A computational survey of Debye temperature and density in crystals that contain arsenic

For 11 crystals that contain arsenic, the Debye temperature and density were determined by calculation. The method was PET-OMat-S and the code was UPET 0.3.1.

\begin{tabular}{lrrr}
\hline
crystal & structure & elastic Debye temperature (K) & density (g/cm³) \\
\hline
CeAg2As2 & P-3m1 & 242.7 & 7.5 \\
TiCoAs & half-Heusler & 465.6 & 6.8 \\
CuGeAsSe & R3m & 264.9 & 5.3 \\
GaIn3As4 & Amm2 & 245.0 & 5.3 \\
Ga3InBAs5 & R3m & 304.2 & 5.1 \\
AlGa5Sb4As2 & Cm & 269.4 & 5.0 \\
AlIn2As2P & Imm2 & 287.0 & 4.6 \\
NaMnAs & P4/nmm & 305.0 & 4.5 \\
Al4Ga3Sb5As2 & R3m & 276.5 & 4.5 \\
Li4Zn4As3P & P-43m & 428.9 & 4.4 \\
Cs4Sb3AsP2 & Cm & 102.5 & 3.7 \\
\hline
\end{tabular}

TiCoAs shows the highest Debye temperature of the set (465.6 K). At the other end lies Cs4Sb3AsP2, with 102.5 K. Within this set, the density shows no evident dependence on the Debye temperature.

The mean Debye temperature is 216.1 K for the 3 crystals that contain antimony and 317.9 K for all others. Comparing CeAg2As2 with GaIn3As4, the Debye temperature is almost unchanged (242.7 K and 245.0 K), yet the density separates them clearly, with 7.5 g/cm³ and 5.3 g/cm³.